# Computed band gap and effective electron mass in crystals of four elements

The table below lists the band gap and effective electron mass of 8 crystals of four elements, which I calculated with r2SCAN in GPAW. These values rest on structures that had already been relaxed, using PBEsol rather than the present method. Unlike the other values, the mean atomic mass follows from the chemical formula and not from the calculations.

```
crystal               mean atomic mass (u)  band gap (eV)  electron mass (mₑ)
CsRbGe2Cl6 (Pm)                      57.63           4.04                1.45
SrLi4Se2Cl2 (P4/mmm)                 38.25           3.38                0.72
AlGaIn2O6 (P-6m2)                    42.23           2.51                0.26
ScAlB2N4 (Pm)                        18.70           2.36                0.87
SrMgFeH6 (F-43m)                     19.31           2.11                0.99
LiTa2AuO6 (R3)                       66.18           1.96                1.07
AlInHgSe4 (I-4)                      94.04           1.42                0.15
K3Cr2CuO8 (P-3m1)                    29.49           1.17                2.40
```

I find the largest effective electron mass for K3Cr2CuO8, at 2.40 mₑ, and the smallest for AlInHgSe4, at 0.15 mₑ. I can make out no clear relation between mean atomic mass and effective electron mass in this table. Splitting the table into the 3 crystals that contain aluminium and the rest, I find mean values of effective electron mass of 0.43 mₑ and 1.33 mₑ.